## Calculated work function, surface energy and density of states near the Fermi level of films with (100) faces

This table shows the work function, surface energy and density of states near the Fermi level of 12 films with (100) faces. None of the values is measured: all were calculated in GPAW 26.7.0 with LDA.

```
crystal         crystal structure    film  work function (eV)  surface energy (J/m²)  DOS within 0.2 eV of the Fermi level (states/eV per atom)
CuH2(100)                  rutile  12.5 Å                5.34                    0.3                                                      0.143
Si2Ge2SnC(100)               Imm2   5.6 Å                4.99                    1.3                                                      0.312
Si2Ge3C(100)                 Imm2   5.5 Å                5.12                    1.3                                                      0.395
Pt2SiGe(100)               Pmn2_1   5.4 Å                5.01                    1.6                                                      0.426
NiGe(100)                    Pnma  10.5 Å                4.88                    2.2                                                      0.434
MoSiGe(100)                Pmn2_1   5.0 Å                4.86                    2.3                                                      0.609
Nb2W2Mo(100)                 C2/m  12.9 Å                3.88                    3.1                                                      0.626
TaNbAsP(100)                 Imm2   6.7 Å                4.88                    2.8                                                      0.654
TaRuO4(100)                  Cmmm   6.4 Å                5.15                    1.5                                                      0.799
ZrVSi2(100)                Pmn2_1   5.5 Å                4.17                    2.2                                                      0.860
TiGe2(100)                   Fddd   6.2 Å                4.28                    2.0                                                      0.881
TaW5(100)                    P2/m   5.5 Å                4.45                    4.0                                                      0.969
```

If we compare the surface energy with the work function, we see a general tendency for a higher surface energy to come with a smaller work function. The tendency is not without exceptions. Compare TaNbAsP(100) with TiGe2(100): the surface energy of TaNbAsP(100), 2.8 J/m², is higher than the 2.0 J/m² of TiGe2(100), and yet the work function of TaNbAsP(100), 4.88 eV, is larger than that of TiGe2(100), 4.28 eV. Likewise, TaW5(100) has a higher surface energy than ZrVSi2(100) (4.0 J/m² and 2.2 J/m²), and still its work function is larger, at 4.45 eV for TaW5(100) and 4.17 eV for ZrVSi2(100).